The table below lists the surface energy, ionisation energy and mean nearest-neighbour distance of 19 films with (001) faces, all calculated with PBEsol in GPAW.

```
crystal       crystal structure    film  surface energy (J/m²)  ionisation energy (eV)  mean nearest-neighbour distance (Å)
ZrHfO4(001)                P2_1  10.5 Å                    2.6                    3.81                               2.0202
SiO2(001)              P4_32_12   9.1 Å                    2.0                    7.82                               1.6107
Al4SiO8(001)               C2/m   7.4 Å                    1.7                    6.61                               1.7846
MgZr2O5(001)               Cmcm  10.4 Å                    1.6                    5.40                               1.9616
AlN(001)              rock salt   6.1 Å                    1.6                    4.94                               2.0137
SiGeO4(001)                  C2  12.7 Å                    1.4                    8.20                               1.6582
TiO2(001)              I4_1/amd  12.0 Å                    1.2                    6.20                               1.9316
NiWO4(001)                 P2/c   4.9 Å                    1.2                    6.46                               1.8035
ZrSiO4(001)              I4_1/a   7.8 Å                    1.1                    7.45                               1.7415
Ba2PbO4(001)             I4/mmm  13.3 Å                    0.6                    4.05                               2.3008
SrS(001)              rock salt   9.0 Å                    0.4                    4.56                               2.9596
SnF2(001)              P4_12_12   6.2 Å                    0.4                    5.82                               2.1291
PbF2(001)            P2_12_12_1  12.1 Å                    0.3                    6.44                               2.2708
BaO2(001)                I4/mmm   6.8 Å                    0.3                    4.38                               1.8601
PbTe(001)             rock salt  16.1 Å                    0.2                    4.58                               3.1054
InI(001)                   Cmcm   7.0 Å                    0.2                    5.25                               3.2059
NaBF4(001)                 Cmcm   6.9 Å                    0.1                    9.24                               1.5542
RbCl(001)             rock salt   9.8 Å                    0.1                    6.05                               3.2527
AlNO4(001)                 P2_1   7.9 Å                   -1.1                    8.19                               1.3923
```

The mean nearest-neighbour distance and the ionisation energy pull in opposite directions for most of these crystals, a larger mean nearest-neighbour distance generally coming with a lower ionisation energy. One pair that breaks the pattern is RbCl(001) and ZrHfO4(001). Although RbCl(001) has a larger mean nearest-neighbour distance (3.2527 Å, compared with 2.0202 Å for ZrHfO4(001)), its ionisation energy is higher (6.05 eV, compared with 3.81 eV). Ba2PbO4(001) (2.3008 Å) and PbF2(001) (2.2708 Å) are a near match in mean nearest-neighbour distance. In ionisation energy, however, they stand well apart, at 4.05 eV and 6.44 eV.